Calculated lattice parameter b, volume per atom and lattice parameter c for crystals of space group C222 that contain oxygen

The following lattice parameter b, volume per atom and lattice parameter c of 18 crystals of space group C222 that contain oxygen were calculated with UPET 0.3.1 at the PET-OMAD-S level. Not every crystal listed here has necessarily been made. Some are known only from calculations, which cannot show whether synthesis is possible.

| crystal | b (Å) | volume per atom (Å³) | c (Å) |
|---|---|---|---|
| ZrHfSi2O8 | 9.83 | 11.3 | 5.249 |
| MgZn5O6 | 13.66 | 11.8 | 4.555 |
| TaNb3O8 | 8.75 | 11.8 | 5.701 |
| HfTi3O8 | 9.87 | 11.9 | 5.392 |
| ZrTi3O8 | 9.90 | 12.0 | 5.403 |
| ZrHfTi2O8 | 10.11 | 12.6 | 5.479 |
| ZrHf2TiO8 | 10.37 | 13.3 | 5.549 |
| Zr2HfTiO8 | 10.41 | 13.4 | 5.555 |
| Zr3TiO8 | 10.43 | 13.4 | 5.566 |
| Si2GeO6 | 9.05 | 14.7 | 5.669 |
| Ti2CO6 | 8.63 | 15.0 | 5.738 |
| TiSi2O6 | 9.43 | 15.7 | 5.818 |
| Si2SnO6 | 9.52 | 16.2 | 5.876 |
| HfSi2O6 | 9.84 | 16.9 | 5.981 |
| ZrSi2O6 | 9.91 | 17.1 | 6.009 |
| Ge2SnO6 | 9.77 | 18.3 | 6.111 |
| Ti2GeO6 | 9.67 | 18.7 | 6.164 |
| Ti2SnO6 | 10.21 | 20.8 | 6.381 |

In general, the volume per atom is larger where the lattice parameter c is larger. Compare TaNb3O8 with ZrHf2TiO8: the lattice parameter c is 5.701 Å against 5.549 Å, while the volume per atom is 11.8 Å³ against 13.3 Å³, so the volume per atom of TaNb3O8 is smaller despite its larger lattice parameter c. The lattice parameters c span 4.555 Å (MgZn5O6) to 6.381 Å (Ti2SnO6). The mean lattice parameter c is 6.123 Å for the 3 crystals that contain tin and 5.589 Å for all others. The lattice parameter c does not change in one direction through TiSi2O6 5.818 Å, ZrSi2O6 6.009 Å, HfSi2O6 5.981 Å, although only a single element descends its group.